For each of 9 crystals with the rock-salt structure the table gives Young's modulus, phonon-limited resistivity at 300 K and lattice parameter a from PBEsol calculations run in the unnamed code.

| crystal | Young's modulus (GPa) | resistivity from phonons at 300 K (μΩ cm) | a (Å) |
|---|---|---|---|
| SnSb | 74 | 9.2 | 6.09 |
| LaSe | 91 | 18.3 | 6.02 |
| YAs | 133 | 20.2 | 5.75 |
| YSe | 92 | 29.9 | 5.69 |
| YP | 151 | 18.7 | 5.60 |
| ScAs | 142 | 14.1 | 5.41 |
| ZrC | 413 | 16.1 | 4.67 |
| NbC | 523 | 17.9 | 4.45 |
| TiC | 464 | 12.5 | 4.29 |

No pattern connecting phonon-limited resistivity at 300 K and lattice parameter a emerges from this table. If the table is split, the 3 crystals that contain yttrium come to a mean phonon-limited resistivity at 300 K of 22.9 μΩ cm, the rest to 14.7 μΩ cm. The highest phonon-limited resistivity at 300 K belongs to YSe, at 29.9 μΩ cm, and the lowest phonon-limited resistivity at 300 K to SnSb, at 9.2 μΩ cm.